### Calculated band gap and lattice parameter a for crystals of space group P-4m2 that contain phosphorus

The table below lists the band gap and lattice parameter a of 7 crystals of space group P-4m2 that contain phosphorus. All values were calculated with revPBE in SIESTA.

| crystal | band gap (eV) | a (Å) |
|---|---|---|
| Al2PN | 0.000 | 3.5190 |
| AlBP2 | 0.876 | 3.5245 |
| GaBP2 | 0.486 | 3.5364 |
| InBP2 | 0.281 | 3.6331 |
| GaAlP2 | 1.687 | 3.9291 |
| GaSbP2 | 0.000 | 4.0668 |
| GaInP2 | 0.725 | 4.0894 |

Sorting the crystals by band gap did not bring them into any recognisable order of lattice parameter a. Of all the crystals in the table, GaInP2 had the largest lattice parameter a (4.0894 Å), and Al2PN had the smallest lattice parameter a (3.5190 Å). The series AlBP2 3.5245 Å, GaBP2 3.5364 Å, InBP2 3.6331 Å replaced one element by the member below it in the same group, and each replacement raised the lattice parameter a.

As a rule, revPBE gives band gaps that are smaller than those measured.